Calculated values of maximum shift of a host atom and defect formation energy follow for 14 point defects in crystals that contain zirconium. Method: PET-OMat-S+D3(BJ). Program: UPET.

| crystal | crystal structure | defect | max. shift of a host atom (Å) | defect formation energy (eV) |
|---|---|---|---|---|
| ZrHfSe3S | P3m1 | Hf interstitial, +0.75% biaxial strain in the (0001) plane, cell of 25 atoms | 2.7 | −1.77 |
| ZrTiS4 | P-3m1 | S interstitial, +1% biaxial strain in the (0001) plane, cell of 25 atoms | 1.0 | 0.87 |
| Zr2Hf3SeS9 | Cm | Hf vacancy (next to 5 S and 1 Se), cell of 29 atoms | 1.0 | 6.76 |
| ZrSn4S10 | P-3m1 | S vacancy (site 3 of 5), cell of 44 atoms | 0.7 | 1.72 |
| ZrZnO3 | R3c | Zr vacancy, cell of 39 atoms | 0.5 | 15.75 |
| ZrGeO4 | Cmmm | Zr-on-Ge antisite, cell of 24 atoms | 0.2 | −5.21 |
| ZrO2 | P4_2/nmc | Zr interstitial, cell of 25 atoms | 0.2 | 3.18 |
| ZrSnSe2S2 | P3m1 | Zr-on-Sn antisite, cell of 24 atoms | 0.1 | −2.70 |
| ZrHf2Se5S | P3m1 | S vacancy, cell of 35 atoms | 0.1 | 3.90 |
| ZrPtSi | half-Heusler | Cu interstitial, cell of 25 atoms | 0.1 | 1.10 |
| Ba2ZrTiO6 | Fm-3m | Ba vacancy, cell of 39 atoms | 0.1 | 8.61 |
| ZrTi2S6 | P-3m1 | S vacancy (site 1 of 3), cell of 35 atoms | 0.0 | 3.37 |
| ZrCoBi | half-Heusler | Co vacancy, cell of 47 atoms | 0.0 | 1.49 |
| ZrSn2Se2S4 | P3m1 | S-on-Se antisite (next to 3 Sn), cell of 36 atoms | 0.0 | −0.33 |

No clear pattern links the maximum shift of a host atom to the defect formation energy among these crystals. The defect formation energy ranges from −5.21 eV for the Zr-on-Ge antisite in ZrGeO4 to 15.75 eV for the Zr vacancy in ZrZnO3. The defects are neutral. Their energies are for atoms exchanged with the pure elements.